Lattice parameter a and density for a set of crystals with the Heusler structure that contain molybdenum

Values of lattice parameter a and density for 16 crystals with the Heusler structure that contain molybdenum are given below. They were calculated with UPET at the PET-OMat-S level. The atomic mass column is taken from the formula. It was not calculated.

| crystal | a (Å) | mean atomic mass (u) | density (g/cm³) |
|---|---|---|---|
| Ta2OsMo | 6.41 | 162.0 | 16.4 |
| Ta2HgMo | 6.62 | 164.6 | 15.1 |
| TaWMo2 | 6.40 | 139.2 | 14.1 |
| TiRe2Mo | 6.25 | 129.1 | 14.0 |
| Ta2CdMo | 6.60 | 142.6 | 13.2 |
| Ta2InMo | 6.63 | 143.2 | 13.0 |
| LiTa2Mo | 6.40 | 116.2 | 11.8 |
| Hf2TiMo | 6.72 | 125.2 | 11.0 |
| NbNiMo2 | 6.24 | 85.9 | 9.4 |
| Ni2CuMo | 5.81 | 69.2 | 9.4 |
| TiCo2Mo | 6.00 | 65.4 | 8.1 |
| Mn2MoSi | 5.78 | 58.5 | 8.0 |
| TiMn2Mo | 5.95 | 63.4 | 8.0 |
| AlCo2Mo | 5.88 | 60.2 | 7.8 |
| AlFe2Mo | 5.84 | 58.7 | 7.8 |
| Ti2AlMo | 6.35 | 54.7 | 5.7 |

A higher mean atomic mass tends to go with a larger lattice parameter a. This is a tendency, not a strict rule. The tendency does not hold for Ni2CuMo and Ti2AlMo. Here Ni2CuMo has the higher mean atomic mass, 69.2 u against 54.7 u, but a smaller lattice parameter a, 5.81 Å against 6.35 Å. Another case is Ta2OsMo compared with Hf2TiMo. Ta2OsMo has the higher mean atomic mass of the two, 162.0 u, while Hf2TiMo has 125.2 u. However, the lattice parameter a of Ta2OsMo is 6.41 Å, which is smaller than the value for Hf2TiMo, 6.72 Å. Of all crystals listed, Hf2TiMo has the largest lattice parameter a (6.72 Å) and Mn2MoSi the smallest (5.78 Å).